Density of states near the Fermi level, mean nearest-neighbour distance and surface energy of films with (110) faces that contain ruthenium

I used CP2K with PBE to calculate the density of states near the Fermi level, mean nearest-neighbour distance and surface energy of 7 films with (110) faces that contain ruthenium, and the table lists the results.

```
crystal       crystal structure    film  DOS within 0.2 eV of the Fermi level (states/eV per atom)  mean nearest-neighbour distance (Å)  surface energy (J/m²)
Hf2NiRu(110)            Heusler   6.8 Å                                                        0.8                                 2.70                    1.8
TiRu2W(110)              P4/mmm  12.5 Å                                                        0.9                                 2.62                    2.4
AlRu(110)             CsCl type   6.3 Å                                                        1.0                                 2.58                    2.2
Ru(110)                     fcc   6.7 Å                                                        1.2                                 2.57                    2.8
TiTaRu2(110)             P4/mmm   4.4 Å                                                        0.8                                 2.56                    2.2
Al2NiRu(110)             P4/mmm   8.4 Å                                                        0.5                                 2.51                    1.9
NiPtRu2(110)               P4mm   3.8 Å                                                        1.6                                 2.48                    2.5
```

The density of states near the Fermi level is highest for NiPtRu2(110) and lowest for Al2NiRu(110), with values of 1.6 states/eV per atom and 0.5 states/eV per atom. As a tendency, the surface energy and the density of states near the Fermi level rise together: the crystals whose surface energy is higher are mostly those whose density of states near the Fermi level is higher. Compared with AlRu(110), TiRu2W(110) has a higher surface energy, 2.4 J/m² against 2.2 J/m². Its density of states near the Fermi level, however, is lower: 0.9 states/eV per atom for TiRu2W(110) and 1.0 states/eV per atom for AlRu(110).